# Band gap and density computed for crystals that contain oxygen

For 9 crystals that contain oxygen, band gap and density were computed at the PBE level with the unnamed code, as listed below.

```
crystal           band gap (eV)  density (g/cm³)
CaBe2O3 (R-3m)              0.8             1.90
SiGe3O8 (P-4)               4.0             3.18
Ta2SiO2 (P-3m1)             0.0             9.87
Ta2NbO2 (P4/mmm)            0.0             7.72
ZnSnO3 (R3c)                1.1             6.59
SiO2 (Fd-3m)                5.4             1.92
HfO2 (P6/mmm)               0.0            11.52
Sr2TeO (P-6m2)              0.6             4.93
HfO3 (Pm-3n)                0.0            10.60
```

As a rule, the entries with larger band gaps show lower densities. Compare SiGe3O8 with CaBe2O3: band gap 4.0 eV and 0.8 eV, density 3.18 g/cm³ and 1.90 g/cm³. Here the larger band gap comes with the higher density. Mean band gap: 3.1 eV for the 3 entries that contain silicon, 0.4 eV for the rest.